For 10 crystals of two elements, we calculated the degree of spin polarisation near the Fermi level, maximum atomic spin moment and Fermi velocity with LAK in VASP 6.6.1, and the results are collected in the table below. All calculations were performed on structures relaxed beforehand with PBE. The column of mean atomic masses follows from the composition alone and required no calculation.

```
crystal,structure,degree of spin polarisation (%),max. spin moment of an atom (μB),mean Fermi velocity (×10⁵ m/s),mean atomic mass (u)
Ni3Ag,Fm-3m,72.2,0.8,2.806,71
TiAu,Pmma,7.0,0.9,3.691,122
NiPt,WC type,65.0,1.0,3.863,127
FeCo,Cmme,58.6,2.8,4.424,57
CoCu,P-3m1,34.5,1.9,6.265,61
FeNi,I4_1/amd,62.4,3.1,3.646,57
FeNi2,I4/mmm,57.5,3.0,4.702,58
MnAs,NiAs type,7.2,3.6,5.707,65
MnFe2,Fmmm,55.4,3.2,3.999,56
NiPt,I4_1/amd,71.3,1.0,3.177,127
```

Among the crystals listed, the highest Fermi velocity is found for CoCu, at 6.265 ×10⁵ m/s, while Ni3Ag has the lowest, at 2.806 ×10⁵ m/s. Across the table, degree of spin polarisation near the Fermi level and Fermi velocity broadly move in opposite directions.

One departure from this trend involves FeNi2 and TiAu: although the degree of spin polarisation near the Fermi level of FeNi2 is higher (57.5 % versus 7.0 %), its Fermi velocity, 4.702 ×10⁵ m/s, is higher than that of TiAu, 3.691 ×10⁵ m/s. Of the crystals in the table, 5 contain nickel. Their mean Fermi velocity is 3.639 ×10⁵ m/s, whereas that of the others is 4.817 ×10⁵ m/s.